The table lists maximum shift of a host atom, outward shift of the neighbours and defect formation energy for 8 oxygen vacancies, calculated with PBEsol in VASP.

| crystal | crystal structure | defect | max. shift of a host atom (Å) | mean outward shift of neighbours (Å) | defect formation energy (eV) |
|---|---|---|---|---|---|
| BaTiO3 | C222_1 | O vacancy (site 4 of 5), cell of 29 atoms | 0.39 | 0.2 | 5.48 |
| YTaO4 | I-4m2 | O vacancy (next to 2 Ta), cell of 29 atoms | 0.11 | 0.1 | 6.34 |
| LaYAl2O6 | R32 | O vacancy (6-fold site), cell of 39 atoms | 0.25 | 0.0 | 6.34 |
| ZrHf3O8 | I-42m | O vacancy (next to 1 Hf and 1 Zr), cell of 23 atoms | 0.14 | -0.1 | 6.19 |
| HfGeSn2O8 | Immm | O vacancy (next to 1 Hf and 2 Sn), cell of 23 atoms | 0.17 | -0.1 | 4.43 |
| SiGe2SnO8 | Immm | O vacancy (next to 2 Ge and 1 Sn), cell of 35 atoms | 0.71 | -0.2 | 3.82 |
| SiCO4 | P2_1 | O vacancy (site 3 of 4), cell of 23 atoms | 0.34 | -0.2 | 4.92 |
| HfTiSi2O8 | P3 | O vacancy (site 3 of 4), cell of 35 atoms | 0.31 | -0.3 | 5.84 |

The largest maximum shift of a host atom in the table belongs to the O vacancy in SiGe2SnO8 (0.71 Å), the smallest to the O vacancy in YTaO4 (0.11 Å). The data show a tendency for defect formation energy to decrease as maximum shift of a host atom increases: entries with a larger maximum shift of a host atom mostly have a lower defect formation energy. The tendency does not hold for the O vacancy in BaTiO3 compared with the O vacancy in HfGeSn2O8. With maximum shift of a host atom values of 0.39 Å and 0.17 Å, their defect formation energies are 5.48 eV and 4.43 eV, so the defect formation energy of the O vacancy in BaTiO3 is higher. The mean maximum shift of a host atom is 0.45 Å among the 3 crystals that contain silicon and 0.21 Å among the rest. The energies below are for neutral defects and assume that atoms are exchanged with the pure elements.